### Calculated effective hole mass, mean nearest-neighbour distance and band gap of sheets that contain sulfur

Below are 8 sheets that contain sulfur. For each one, CP2K calculations at the PBEsol level give the effective hole mass, mean nearest-neighbour distance and band gap shown.

| crystal | hole mass (mₑ) | mean nearest-neighbour distance (Å) | band gap (eV) |
|---|---|---|---|
| Mo3Se2S4 | 0.61 | 2.4252 | 1.7 |
| PtSnSeS3 | 0.46 | 2.4498 | 1.0 |
| Pt2Sn2Se5S3 | 0.40 | 2.4880 | 0.8 |
| Sn3Se2S4 | 0.48 | 2.6364 | 0.9 |
| WMoSe2S2 | 0.49 | 2.4427 | 1.7 |
| WMoSeS3 | 0.49 | 2.4176 | 1.8 |
| Pt2Sn2Se7S | 0.42 | 2.5208 | 0.8 |
| WMoSe3S | 0.51 | 2.4650 | 1.6 |

The effective hole mass is largest for Mo3Se2S4, at 0.61 mₑ, and smallest for Pt2Sn2Se5S3, at 0.40 mₑ. You can see a tendency for the band gap to be larger where the effective hole mass is larger. Mo3Se2S4 does not fit this tendency: its effective hole mass is larger than that of WMoSeS3 (0.61 mₑ against 0.49 mₑ), yet its band gap is smaller, 1.7 eV against 1.8 eV. The 3 crystals that contain platinum have a mean effective hole mass of 0.43 mₑ. The others average 0.52 mₑ.